**Table of band gap and volume per atom for crystals of space group R3m that contain selenium**

This table holds calculated values for 8 crystals of space group R3m that contain selenium. It gives their band gap and volume per atom. r2SCAN in VASP 6.6.1 was used.

```
crystal	band gap (eV)	volume per atom (Å³)
AlCuSe2	0.00	21.815
InAgSe2	0.00	28.308
AuSbTeSe	0.00	25.203
SnBiSbSe4	0.00	27.343
SnPbSe2	0.69	29.760
Cd4Te3Se	0.78	33.613
NbAg3Te3Se	1.16	32.148
Bi3AsSe3	1.19	33.911
```

The volume per atom and the band gap tend to rise together. A larger volume per atom mostly goes with a larger band gap. The tendency does not hold for Cd4Te3Se and NbAg3Te3Se. The volume per atom of Cd4Te3Se is larger (33.613 Å³, against 32.148 Å³ for NbAg3Te3Se). Its band gap is smaller (0.78 eV, against 1.16 eV).

Not every crystal in this list may be possible to make. The calculations do not decide this. Some exist only on paper.